### Computed band gap and elastic constant C13 of crystals that contain sodium

Here are 16 crystals that contain sodium. For each one we give the band gap and elastic constant C13, calculated with PBEsol in GPAW 26.7.0. Measured band gaps are usually larger than those calculated with PBEsol. Calculations like these do not tell us whether all of these crystals can be made. Some exist only on paper.

| crystal | structure | band gap (eV) | C13 (GPa) |
|---|---|---|---|
| NaLiCl2 | P4/mmm | 5.473 | 15 |
| Cs2NaBr3 | P-3m1 | 3.995 | 12 |
| KNaI2 | R-3m | 3.709 | 11 |
| NaLiSe | P4/nmm | 2.440 | 17 |
| Na2Li2TeSe | R3m | 2.079 | 19 |
| KNaSe | P4/nmm | 2.022 | 13 |
| NaAgCl2 | P4/mmm | 1.131 | 27 |
| NaSrSb | P-62m | 0.965 | 19 |
| NaBeBi | P6_3/mmc | 0.753 | 8 |
| Na2Be2SbAs | P-6m2 | 0.688 | 10 |
| Na3AsSe4 | P-42_1c | 0.368 | 15 |
| NaLiCu2Se2 | P4mm | 0.304 | 27 |
| NaCdCuTe2 | P-4m2 | 0.283 | 32 |
| BaNa2BrN | P4/mmm | 0.000 | 12 |
| NaSn2AsBr2 | P-6m2 | 0.000 | 25 |
| NaAuSe | P6_3/mmc | 0.000 | 15 |

NaCdCuTe2 has the highest elastic constant C13 in the table, at 32 GPa. NaBeBi has the lowest elastic constant C13, at 8 GPa. Sort the crystals by the elastic constant C13, and the band gap shows no clear pattern.